# Computed maximum gap near the Fermi level and distance to the site's neighbours for a set of sulfur-doped crystals

The entries of the following table give the maximum gap near the Fermi level and distance to the site's neighbours of 9 sulfur-doped crystals, as computed with PBEsol in the unnamed code.

| crystal | crystal structure | defect | max. gap near the Fermi level (eV) | mean distance to neighbours (Å) |
|---|---|---|---|---|
| Cs3RbI2Br2 | R-3m | S-doped, cell of 32 atoms | 3.2 | 3.62 |
| MgSe | zinc blende | S-doped, cell of 54 atoms | 2.5 | 2.48 |
| Sr2NbAlO6 | Fm-3m | S-doped, cell of 40 atoms | 2.5 | 2.23 |
| ZnWO4 | P2/c | S-doped, cell of 24 atoms | 2.5 | 2.23 |
| Ba2SnO4 | I4/mmm | S-doped, cell of 35 atoms | 2.4 | 2.40 |
| Cs6Cl4O | R-3c | S-doped, cell of 44 atoms | 2.4 | 3.51 |
| MgWO4 | P2/c | S-doped, cell of 24 atoms | 2.3 | 2.17 |
| CuAgBr2 | P-4m2 | S-doped, cell of 32 atoms | 0.5 | 2.26 |
| As2Te3 | – | S-doped, sheet, cell of 30 atoms | 0.3 | 2.80 |

No clear relation between the distance to the site's neighbours and the maximum gap near the Fermi level is apparent in this table. Among all entries, the largest maximum gap near the Fermi level is found for S-doped Cs3RbI2Br2 and the smallest maximum gap near the Fermi level for S-doped As2Te3, with values of 3.2 eV and 0.3 eV respectively. S-doped Sr2NbAlO6 and S-doped CuAgBr2 have almost the same distance to the site's neighbours, 2.23 Å and 2.26 Å, yet their values of the maximum gap near the Fermi level differ clearly, at 2.5 eV and 0.5 eV.